## Crystals with the antifluorite structure and their mean nearest-neighbour distance, elastic constant C11 and elastic constant C12

Each row of the table is one of 13 crystals with the antifluorite structure. The columns give the mean nearest-neighbour distance, elastic constant C11 and elastic constant C12 from PET-MAD-S 1.6 calculations. UPET was used for all of them.

| crystal | mean nearest-neighbour distance (Å) | C11 (GPa) | C12 (GPa) |
|---|---|---|---|
| In2Pb | 3.18 | 31.08 | 38.26 |
| Mg2Sb | 2.97 | 42.93 | 39.33 |
| In2Ge | 2.96 | 40.22 | 38.42 |
| In2Au | 2.85 | 79.59 | 55.10 |
| In2Pt | 2.77 | 119.11 | 72.97 |
| Mg2Ge | 2.76 | 119.25 | 22.90 |
| Zn2Sn | 2.75 | 65.63 | 55.47 |
| Mg2Si | 2.74 | 129.25 | 27.15 |
| Ga2Au | 2.64 | 102.18 | 80.70 |
| Zn2Au | 2.62 | 82.56 | 81.75 |
| Ga2Pt | 2.58 | 123.74 | 101.63 |
| Al2Pd | 2.56 | 154.22 | 96.63 |
| Zn2Si | 2.54 | 97.34 | 60.84 |

Crystals with a higher elastic constant C11 mostly have a smaller mean nearest-neighbour distance. This is a tendency, not a strict rule. Mg2Si and Zn2Si do not fit the tendency. Mg2Si has a higher elastic constant C11 (129.25 GPa, against 97.34 GPa for Zn2Si). Its mean nearest-neighbour distance is larger all the same (2.74 Å, against 2.54 Å).